# A computational survey of volume per atom and band gap on the k-point mesh in crystals that contain oxygen

The table lists the volume per atom and band gap on the k-point mesh of 15 crystals that contain oxygen, calculated at the PBE+U level with VASP. A gap below 0.1 eV counts as zero.

| crystal | structure | volume per atom (Å³) | gap on the k-point mesh (eV) |
|---|---|---|---|
| K2Mn2Bi2O7 | P-3m1 | 20.8 | 0.00 |
| Rb4NiSi2O7 | P-1 | 19.4 | 2.78 |
| CoHgAs2O7 | C2/c | 15.7 | 1.47 |
| Ba2VCrO5 | Cc | 15.4 | 1.25 |
| NiPbBO4 | Ccc2 | 14.9 | 0.00 |
| Sr4MnO6 | R-3c | 14.9 | 2.02 |
| Ba3CoRu2O9 | P-3m1 | 13.7 | 0.27 |
| VCd3RhO6 | P-1 | 13.2 | 0.00 |
| BaVN2O8 | C2/m | 12.2 | 1.54 |
| Ca3CrGaO6 | R-3c | 12.1 | 2.66 |
| YSc2CrO6 | Cmc2_1 | 12.0 | 2.00 |
| Ho2Cr2O7 | I4_1/a | 11.4 | 0.91 |
| Li5Ni5Sn2O12 | C2 | 9.6 | 0.16 |
| Li4MnFe3O8 | P-1 | 9.4 | 1.30 |
| PrCo7O12 | Immm | 9.4 | 0.77 |

The present results reveal no clear association between band gap on the k-point mesh and volume per atom.

These results do not show that every crystal considered can be synthesised. Several of the structures are hypothetical.